Calculated with r2SCAN in the unnamed code, the maximum gap near the Fermi level and maximum atomic spin moment of 8 point defects in crystals that contain titanium are collected in the table below.

```
crystal    crystal structure                        defect  max. gap near the Fermi level (eV)  max. spin moment of an atom (μB)
Sr2HfTiO6               I4/m  Sr vacancy, cell of 39 atoms                               3.115                             0.104
CaTiO3                  Pnma     P-doped, cell of 40 atoms                               0.690                             0.430
TiNiO3                   R-3     N-doped, cell of 40 atoms                               0.840                             1.654
SrTiO3                I4/mcm    As-doped, cell of 40 atoms                               0.675                             0.392
ZrTiO4                Pmc2_1    Cl-doped, cell of 24 atoms                               2.624                             0.257
PbTiO3                P2_1/m    Sb-doped, cell of 30 atoms                               2.998                             0.362
ZrTi3O8                 Cmmm  Zr vacancy, cell of 47 atoms                               1.966                             0.404
Ba2ZrTiO6               Pmm2     V-doped, cell of 40 atoms                               1.342                             0.747
```

The Sr vacancy in Sr2HfTiO6 has the largest maximum gap near the Fermi level, 3.115 eV, while As-doped SrTiO3 has the smallest, 0.675 eV. Where the maximum atomic spin moment is larger, the maximum gap near the Fermi level is usually smaller. The tendency fails for V-doped Ba2ZrTiO6 and As-doped SrTiO3. Although V-doped Ba2ZrTiO6 has the larger maximum atomic spin moment, 0.747 μB against 0.392 μB, its maximum gap near the Fermi level of 1.342 eV is larger than the 0.675 eV of As-doped SrTiO3.